### Table of crystals of space group Cmmm with volume per atom and density

Below are 13 crystals of space group Cmmm. Their volume per atom and density were calculated with PBE. The program was VASP 6.6.1. The mean atomic mass comes from the formula alone. No calculation was needed for it.

| crystal | mean atomic mass (u) | volume per atom (Å³) | density (g/cm³) |
|---|---|---|---|
| Lu | 175.0 | 30.9 | 9.418 |
| Ni3Mo2Si | 66.0 | 14.5 | 7.580 |
| RhC | 57.5 | 12.7 | 7.513 |
| TbSbO4 | 57.4 | 12.9 | 7.378 |
| GaSb3 | 108.8 | 27.0 | 6.688 |
| RuSi3 | 46.3 | 14.3 | 5.365 |
| KPd2Se2I | 89.5 | 31.0 | 4.786 |
| Si2Ge | 42.9 | 16.5 | 4.325 |
| SbP5 | 46.1 | 19.1 | 4.002 |
| BeGeF4 | 26.3 | 11.5 | 3.800 |
| AgSi2 | 54.7 | 24.8 | 3.667 |
| MgS | 28.2 | 24.5 | 1.913 |
| K2H | 26.4 | 51.4 | 0.852 |

The highest density in the table belongs to Lu, at 9.418 g/cm³. The lowest belongs to K2H, at 0.852 g/cm³. As a rule, a higher mean atomic mass goes with a higher density in this table.

Not every pair follows the trend. For KPd2Se2I, the mean atomic mass is 89.5 u and the density is 4.786 g/cm³. For TbSbO4, they are 57.4 u and 7.378 g/cm³. So KPd2Se2I has the higher mean atomic mass but the lower density. Compare KPd2Se2I with TbSbO4. KPd2Se2I has the heavier atoms. But its volume per atom is 31.0 Å³, while that of TbSbO4 is 12.9 Å³. Because density is mass over volume, the larger volume makes KPd2Se2I the less dense crystal.